## Crystals that contain ruthenium: formation energy, density, maximum zone-centre phonon frequency without LO shift and mean nearest-neighbour distance

For 6 crystals that contain ruthenium, I calculated the formation energy, density, maximum zone-centre phonon frequency without LO shift and mean nearest-neighbour distance with PBE+D3(BJ) in the unnamed code. The results are in the table below.

| crystal | formation energy (eV/atom) | density (g/cm³) | max. phonon at Γ, no LO shift (cm⁻¹) | mean nearest-neighbour distance (Å) |
|---|---|---|---|---|
| RuBiO3 (R-3) | -0.8787 | 8.117 | 497.0 | 2.06 |
| RuWO4 (P-6m2) | -1.1118 | 8.297 | 701.0 | 2.04 |
| AgRu3 (Cu3Au type) | 0.6103 | 11.947 | 228.7 | 2.72 |
| PdRu3 (Cu3Au type) | 0.2330 | 12.387 | 220.8 | 2.69 |
| RhRu3 (Cu3Au type) | 0.0780 | 12.473 | 186.2 | 2.67 |
| IrRu3 (Cu3Au type) | 0.0223 | 15.071 | 165.2 | 2.68 |

- In the table, IrRu3 has the highest density and RuBiO3 the lowest density, with values of 15.071 g/cm³ and 8.117 g/cm³ respectively.
- Crystals with a higher maximum zone-centre phonon frequency without LO shift tend, on the whole, to have a lower density.
- For RuWO4 and RuBiO3 the tendency is reversed. The maximum zone-centre phonon frequency without LO shift is 701.0 cm⁻¹ for RuWO4 and 497.0 cm⁻¹ for RuBiO3, while the density is 8.297 g/cm³ and 8.117 g/cm³, so that the density of RuWO4 is higher despite its higher maximum zone-centre phonon frequency without LO shift.